The table below lists the defect formation energy and maximum shift of a host atom of 14 point defects in crystals that contain sulfur, all of which were calculated with SevenNet-l3i5 in SevenNet 0.13.0.

| crystal | crystal structure | defect | defect formation energy (eV) | max. shift of a host atom (Å) |
|---|---|---|---|---|
| Mg4TeSeS2 | P3m1 | F interstitial, cell of 33 atoms | -3.79 | 0.460 |
| LaMo6S8 | R-3 | La interstitial, cell of 31 atoms | -0.61 | 0.689 |
| ReTeS | F-43m | S-on-Te antisite, cell of 24 atoms | -0.18 | 0.143 |
| Zn6TeSe3S2 | P3m1 | Se-on-S antisite (site 2 of 2), cell of 36 atoms | 0.06 | 0.105 |
| GeSnSeS | R3m | Sn vacancy, cell of 27 atoms | 0.45 | 0.297 |
| Sb2Te2S | – | Sb vacancy (6-fold site), sheet, cell of 34 atoms | 0.60 | 0.393 |
| Cd3TeS2 | P3m1 | Te vacancy, −3% biaxial strain in the (0001) plane, cell of 23 atoms | 0.67 | 0.692 |
| PbS | rock salt | S-on-Pb antisite, cell of 32 atoms | 1.30 | 0.185 |
| Zn2Cd2TeS3 | Pmm2 | Zn vacancy (next to 2 S and 2 Te), cell of 31 atoms | 1.82 | 0.294 |
| LiAuS | Fddd | S vacancy, cell of 23 atoms | 2.05 | 0.513 |
| Cd6SeS5 | Cm | S vacancy (site 2 of 5), cell of 35 atoms | 2.77 | 0.686 |
| NiS | NiAs type | S-on-Ni antisite, cell of 36 atoms | 2.99 | 0.127 |
| Zn3Cd2SeS4 | R3m | Zn vacancy (next to 4 S), cell of 39 atoms | 3.47 | 0.130 |
| CaSO4 | F-43m | S vacancy, cell of 23 atoms | 14.08 | 0.197 |

For these crystals, the defect formation energy and the maximum shift of a host atom vary without any clear connection to each other. The mean maximum shift of a host atom of the other crystals is 0.398 Å, while the 3 that contain zinc reach a mean of 0.176 Å. The defect energies refer to neutral defects, where atoms are exchanged with the pure elements.